Calculations with PBE+D3(BJ) in the unnamed code gave the band gap, mean nearest-neighbour distance and work function of the 11 sheets that contain sulfur in this table.

```
crystal                     form  band gap (eV)  mean nearest-neighbour distance (Å)  work function (eV)
NiPS3               single layer          0.000                               2.1286                 5.2
ReMo4S10            single layer          0.000                               2.3904                 4.3
NbWMo2S8            single layer          0.000                               2.4083                 5.8
NbMoS4                  3 layers          0.000                               2.4177                 6.1
VSnSeS3                 2 layers          0.000                               2.4199                 5.6
Ta4MoS10                2 layers          0.000                               2.4455                 5.9
TaS2       turned 180°, S over S          0.000                               2.4691                 5.9
NbSnSe2S2               3 layers          0.000                               2.5274                 5.4
Hf2Te2SeS           single layer          0.000                               2.6750                 4.8
Hf4Te6SeS           single layer          0.000                               2.7383                 4.7
Zr4Te6SeS           single layer          0.000                               2.7517                 4.9
```

In this table, work function and mean nearest-neighbour distance show no clear relation. Of these, Zr4Te6SeS has the largest mean nearest-neighbour distance (2.7517 Å) and NiPS3 the smallest mean nearest-neighbour distance (2.1286 Å).